The change in volume per atom and distance to the site's neighbours of point defects in crystals that contain aluminium from calculation

The following table reports calculated values of the change in volume per atom and distance to the site's neighbours for 9 point defects in crystals that contain aluminium, obtained at the PET-OMat-S+D3(BJ) level in UPET 0.3.1.

| crystal | crystal structure | defect | change in volume (%) | mean distance to neighbours (Å) |
|---|---|---|---|---|
| Mn4Al11 | P-1 | Ge-doped, cell of 30 atoms | -0.1 | 2.69 |
| Al5SbAs2P2 | Imm2 | Ge-doped, cell of 30 atoms | 1.1 | 2.43 |
| Al2GaP3 | P3m1 | 8.33% Si | 1.1 | 2.38 |
| Ga3AlAs4 | P3m1 | Si-doped, cell of 32 atoms | -0.2 | 2.38 |
| AlGaS3 | R-3 | 25% Si | -1.2 | 2.37 |
| Sc4Al2GaN7 | I4mm | 14.3% C | 1.6 | 2.21 |
| TaAlPb2O6 | Pmm2 | 8.33% F | 1.5 | 2.12 |
| YAl3N4 | Cm | 6.25% C | 0.9 | 1.98 |
| Al2GaInO6 | R3 | Ge-doped, cell of 40 atoms | 0.7 | 1.93 |

- Across the table, the distance to the site's neighbours and the change in volume per atom appear largely unrelated.
- Ge-doped Al2GaInO6 has the smallest distance to the site's neighbours in the table, 1.93 Å, whereas that of Ge-doped Mn4Al11, 2.69 Å, is the largest.
- A similar distance to the site's neighbours does not guarantee a similar change in volume per atom: Al2GaP3 with 8.33% Si and AlGaS3 with 25% Si, with 2.38 Å and 2.37 Å, have changes in volume per atom of 1.1 % and -1.2 %.